A table of crystals that contain aluminium with their formation energies

We calculated the formation energies of 12 crystals that contain aluminium with RPA@r2SCAN in VASP 6.6.1, and the table collects the results. The structures used here had first been relaxed with r2SCAN. The mean atomic mass needs no calculation beyond the formula itself.

| crystal | formation energy (eV/atom) | mean atomic mass (u) |
|---|---|---|
| AlCu2W (P4/mmm) | 0.076 | 84.48 |
| Ta2Al3 (I4/mmm) | -0.138 | 88.57 |
| AlTlAsP (R3m) | -0.236 | 84.31 |
| AlSb (wurtzite) | -0.323 | 74.37 |
| Al3Co2 (P-3m1) | -0.360 | 39.76 |
| AlIn3N4 (P-43m) | -0.382 | 53.43 |
| Al3InSe4 (Pm-3m) | -0.490 | 63.96 |
| AlPd (CsCl type) | -0.902 | 66.70 |
| Sc2AlN3 (P-3m1) | -1.810 | 26.49 |
| NbAlO4 (I-4m2) | -2.948 | 30.65 |
| MgAl2O4 (spinel) | -3.360 | 20.32 |
| LaAlO3 (R-3c) | -3.641 | 42.78 |

The highest formation energy belongs to AlCu2W, at 0.076 eV/atom. The lowest belongs to LaAlO3, at -3.641 eV/atom. Crystals with a higher mean atomic mass mostly have a higher formation energy as well. The tendency does not hold for AlPd and Al3Co2. Although AlPd has the higher mean atomic mass, 66.70 u compared with 39.76 u, its formation energy of -0.902 eV/atom is lower than the -0.360 eV/atom of Al3Co2. The 3 crystals that contain oxygen have a mean formation energy of -3.316 eV/atom, the others one of -0.507 eV/atom.